**Table of lattice parameter a and band gap for crystals of space group R-3m that contain sulfur**

The lattice parameter a and band gap given here for 10 crystals of space group R-3m that contain sulfur are calculated values, obtained with r2SCAN+rVV10 in VASP.

| crystal | a (Å) | band gap (eV) |
|---|---|---|
| Mo2PS2 | 3.1633 | 0.00 |
| AlSiS | 3.6947 | 1.09 |
| S | 3.5917 | 0.00 |
| CuS2 | 3.3880 | 0.00 |
| KLuS2 | 3.9356 | 2.63 |
| Bi2Se2S | 4.0967 | 0.57 |
| ZrS2 | 3.6748 | 1.23 |
| NbS2 | 3.3739 | 0.00 |
| NaBiS2 | 4.0214 | 1.82 |
| NaTlS2 | 3.9030 | 1.01 |

With 4.0967 Å, the lattice parameter a of Bi2Se2S is the largest in the table. That of Mo2PS2, 3.1633 Å, is the smallest. A general tendency is observed for the band gap and the lattice parameter a to rise together. An exception is formed by ZrS2 and Bi2Se2S: ZrS2 has the larger band gap (1.23 eV against 0.57 eV), yet its lattice parameter a is smaller (3.6748 Å against 4.0967 Å).